Computed density and volume per atom for a set of crystals that contain scandium

Listed below are 10 crystals that contain scandium with their density and volume per atom, calculated in CP2K 2026.2 at the LDA level. Unlike the other columns, the mean atomic mass comes directly from the formula. Not all of these crystals are necessarily possible to make. Calculations of this type cannot decide that, and some exist only on paper.

```
crystal	structure	mean atomic mass (u)	density (g/cm³)	volume per atom (Å³)
Sc2Sb2Te3Se3	Cm	95	6.07	26.09
Sc4Te3Se3	P2/m	80	5.23	25.36
ScFeBi2O6	R3	61	8.07	12.65
YScIn2N4	C2/m	52	7.04	12.37
CuScO2	R-3m	35	4.77	12.22
Sc3AlN4	P-6m2	27	3.74	12.10
ScGa2N3	P3m1	38	5.18	12.09
Y3Sc2AlN6	P2/m	39	5.39	12.01
Sc4InN5	Immm	36	5.41	11.19
Sc3GaInN5	R3m	39	5.96	10.86
```

In most cases, a higher density goes with a higher mean atomic mass. Sc3GaInN5 and Sc4Te3Se3 depart from this tendency. The density of Sc3GaInN5 is higher (5.96 g/cm³ against 5.23 g/cm³), but its mean atomic mass is lower (39 u against 80 u).

Although the atoms of Sc4Te3Se3 are heavier than those of Sc3GaInN5, Sc4Te3Se3 is the less dense crystal. The reason is the volume per atom, 25.36 Å³ for Sc4Te3Se3 and 10.86 Å³ for Sc3GaInN5. Density is mean atomic mass divided by this volume. Of all entries, ScFeBi2O6 has the highest density (8.07 g/cm³) and Sc3AlN4 the lowest density (3.74 g/cm³). Sc2Sb2Te3Se3 and Sc3GaInN5 have nearly the same density (6.07 g/cm³ and 5.96 g/cm³) but clearly different mean atomic masses (95 u and 39 u).